**Point defects in crystals that contain selenium and their calculated distance to the site's neighbours and change in volume per atom**

The distance to the site's neighbours and change in volume per atom given below for 11 point defects in crystals that contain selenium come from calculations with r2SCAN+D3(BJ) in GPAW.

| crystal | crystal structure | defect | mean distance to neighbours (Å) | change in volume (%) |
|---|---|---|---|---|
| WSnSeS3 | P3m1 | P-doped, cell of 24 atoms | 2.438 | −1.014 |
| NbMoSe4 | P-6m2 | 25% Cl | 2.530 | −3.006 |
| WMoTe2Se2 | P3m1 | V-doped, cell of 24 atoms | 2.581 | −0.486 |
| ZrSnSe4 | P-3m1 | Ga-doped, cell of 24 atoms | 2.622 | −2.477 |
| PtSe2 | CdI2 type | Au-doped, cell of 27 atoms | 2.622 | −2.169 |
| MoSe2 | P6_3/mmc | 12.5% In | 2.666 | 3.240 |
| ZrHfSe2S2 | P-3m1 | Bi-doped, cell of 24 atoms | 2.713 | 1.244 |
| TiSn2Se3S3 | P3m1 | 25% Bi | 2.754 | 1.465 |
| GaInSe2 | P-3m1 | Pb-doped, cell of 32 atoms | 2.771 | 1.207 |
| W3MoSeS7 | P3m1 | 14.3% Sb | 2.874 | 3.279 |
| Hf4TeSe7 | Pm | 14.3% Bi | 3.056 | 2.793 |

As a rule, though not in every case, the crystals with a larger change in volume per atom are also those with a larger distance to the site's neighbours. A counterexample is MoSe2 with 12.5% In, whose change in volume per atom (3.240 %) is larger than that of Pb-doped GaInSe2 (1.207 %) but whose distance to the site's neighbours (2.666 Å) is smaller than the value for Pb-doped GaInSe2 (2.771 Å). At one end of the range sits W3MoSeS7 with 14.3% Sb, whose change in volume per atom is 3.279 %, and at the other end sits NbMoSe4 with 25% Cl, with −3.006 %.